**Calculated band gap and effective electron mass of crystals of four elements**

For 7 crystals of four elements, the table gives the band gap and effective electron mass, as calculated with LDA in CP2K. All structures were first relaxed with r2SCAN. Unlike the other columns, the mean atomic mass is not a result of the calculations but of the formula.

\begin{tabular}{lrrrr}
\hline
crystal & structure & band gap (eV) & electron mass (mₑ) & mean atomic mass (u) \\
\hline
ScZnAlO4 & Imma & 3.3 & 0.360 & 28.8 \\
CsZnAs3O6 & R3 & 2.8 & 0.951 & 47.2 \\
YScInN3 & Cm & 0.9 & 0.352 & 48.5 \\
ScGaIn2N4 & C2/m & 0.8 & 0.128 & 50.0 \\
ScGa2In3N6 & C2/m & 1.0 & 0.141 & 51.1 \\
YScIn2N4 & P4mm & 0.5 & 0.275 & 52.4 \\
Cs3K2AgSb2 & R-3m & 0.8 & 0.163 & 103.5 \\
\hline
\end{tabular}

Crystals with a larger band gap mostly have a lower mean atomic mass. ScGa2In3N6 and YScInN3 go against this. ScGa2In3N6 has the larger band gap (1.0 eV against 0.9 eV), yet its mean atomic mass is higher: 51.1 u against 48.5 u. The largest band gap belongs to ScZnAlO4, at 3.3 eV. The smallest belongs to YScIn2N4, at 0.5 eV. Band gaps from LDA usually come out smaller than the measured ones. These calculations do not show whether all of these crystals can be made. Some of them exist only on paper.